Results for crystals of space group P2_13: quasiparticle mass enhancement, Sommerfeld coefficient and maximum lasting d-shell moment

The table lists quasiparticle mass enhancement, Sommerfeld coefficient and maximum lasting d-shell moment for 6 crystals of space group P2_13, calculated with PBEsol+DMFT in w2dynamics. Structural relaxation was carried out in advance with r2SCAN, and the values were calculated for those structures. The calculations assume a paramagnet at 600 K.

| crystal | mass enhancement | Sommerfeld coefficient γ (mJ/(K²·mol of atoms)) | max. lasting moment of a d shell (μB) |
|---|---|---|---|
| MoGe | 1.14 | 2.00 | 0.158 |
| VGe | 1.30 | 1.59 | 0.192 |
| AlNi | 1.16 | 0.89 | 0.042 |
| CoGe | 1.37 | 0.82 | 0.124 |
| LaRhSi | 1.03 | 0.73 | 0.034 |
| RhSn | 1.10 | 0.69 | 0.029 |

The largest quasiparticle mass enhancement in the table belongs to CoGe (1.37), the smallest to LaRhSi (1.03). There is a general tendency for a larger quasiparticle mass enhancement to go with a larger maximum lasting d-shell moment.

The comparison of AlNi with MoGe runs against the tendency: the quasiparticle mass enhancement of AlNi is larger (1.16 against 1.14), whereas its maximum lasting d-shell moment is smaller (0.042 μB against 0.158 μB). The mean quasiparticle mass enhancement is 1.27 for the 3 crystals that contain germanium and 1.10 for all other entries.